This page collects calculated values of density of states near the Fermi level, distance to the site's neighbours and change in volume per atom for 18 point defects in crystals that contain carbon. All calculations were carried out in Quantum ESPRESSO 7.5 with PBEsol.

| crystal | crystal structure | defect | DOS within 0.4 eV of the Fermi level (states/eV per atom) | mean distance to neighbours (Å) | change in volume (%) |
|---|---|---|---|---|---|
| Cr2AlC | P6_3/mmc | 12.5% In | 0.860 | 2.7671 | 1.7 |
| Nb2PC | P6_3/mmc | 12.5% As | 0.340 | 2.6094 | 0.7 |
| Tl2CO | P3m1 | F-doped, cell of 36 atoms | 0.218 | 2.5068 | 1.4 |
| Hf3CN2 | P-3m1 | P-doped, cell of 24 atoms | 0.285 | 2.4186 | 3.5 |
| ZrWC2 | P-6m2 | 25% Hf | 0.575 | 2.3433 | -0.3 |
| Zr6CN5 | Cmmm | 10% O | 0.315 | 2.3418 | 0.0 |
| Nb3VC2N2 | P3m1 | 12.5% Cl | 0.416 | 2.3209 | 2.2 |
| Zr5CN4 | R-3m | 20% Hf | 0.293 | 2.2768 | -0.7 |
| VWCN | R3m | 25% O | 0.513 | 2.2752 | 1.3 |
| TaSiC2 | P6_3mc | P-doped, cell of 32 atoms | 0.338 | 2.2581 | 2.9 |
| Zr2Al4C5 | R-3m | 25% In | 0.157 | 2.2557 | 5.4 |
| Hf2TiCN2 | I4mm | Sn-doped, cell of 30 atoms | 0.286 | 2.2544 | 1.9 |
| TaNbCN | P3m1 | O-doped, cell of 36 atoms | 0.432 | 2.2518 | -0.3 |
| Ti2CO | R-3m | 25% Hf | 0.371 | 2.2364 | 5.9 |
| Ti5CN4 | R-3m | 20% Zr | 0.356 | 2.2306 | 5.4 |
| Nb2AsC | P6_3/mmc | 25% N | 0.389 | 2.1861 | -0.4 |
| Ti3CN2 | P2_1/m | 25% B | 0.296 | 2.1662 | 2.9 |
| Si5C | C2/m | 10% B | 0.148 | 1.7183 | -8.1 |

Comparing the distance to the site's neighbours with the density of states near the Fermi level across the table reveals no consistent pattern.